### Calculated mean nearest-neighbour distance, band gap and in-plane Young's modulus of single layers that contain carbon

For 6 single layers that contain carbon, the mean nearest-neighbour distance, band gap and in-plane Young's modulus given below were obtained from PBE+D3(BJ) calculations performed with CP2K 2026.2.

| crystal | mean nearest-neighbour distance (Å) | band gap (eV) | in-plane Young's modulus (N/m) |
|---|---|---|---|
| SnC | 2.0766 | 1.2 | 99.75 |
| Ge3SnC4 | 1.8975 | 2.1 | 127.74 |
| C | 1.4247 | 0.0 | 348.10 |
| GeSnC2 | 1.9205 | 1.8 | 116.64 |
| GeC | 1.8712 | 2.1 | 141.77 |
| GeSn3C4 | 1.9701 | 1.4 | 107.47 |

Ordered by in-plane Young's modulus, the crystals appear in exactly the reverse sequence of that obtained by ordering by mean nearest-neighbour distance. Of all entries, C shows the highest in-plane Young's modulus, 348.10 N/m, and SnC the lowest, 99.75 N/m.